## Calculated elastic constant C13, bulk modulus and shear modulus for crystals of space group R3m

The table lists elastic constant C13, bulk modulus and shear modulus for 8 crystals of space group R3m, calculated at the SevenNet-l3i5 level with SevenNet 0.13.0.

| crystal | C13 (GPa) | bulk modulus (GPa) | shear modulus (GPa) |
|---|---|---|---|
| MgZn3Se2S2 | 38.7 | 60.00 | 21 |
| MnGaInO4 | 107.9 | 135.26 | 40 |
| CoCuSi2As2 | 108.2 | 133.28 | 24 |
| ZrHfSiC | 113.3 | 159.35 | 80 |
| HfTiSiC | 126.1 | 168.92 | 74 |
| TiNbSiC | 127.7 | 157.06 | 69 |
| TaNb2Co7Mo3 | 178.5 | 237.51 | 74 |
| ZrTi2Cr2N5 | 187.8 | 261.03 | 93 |

- Crystals with a higher elastic constant C13 mostly have a higher bulk modulus as well, though not without exception.
- Compare CoCuSi2As2 with MnGaInO4: the elastic constant C13 is 108.2 GPa against 107.9 GPa, while the bulk modulus is 133.28 GPa against 135.26 GPa, so the bulk modulus of CoCuSi2As2 is lower despite its higher elastic constant C13.
- Among these crystals, the highest elastic constant C13 belongs to ZrTi2Cr2N5 and the lowest elastic constant C13 to MgZn3Se2S2.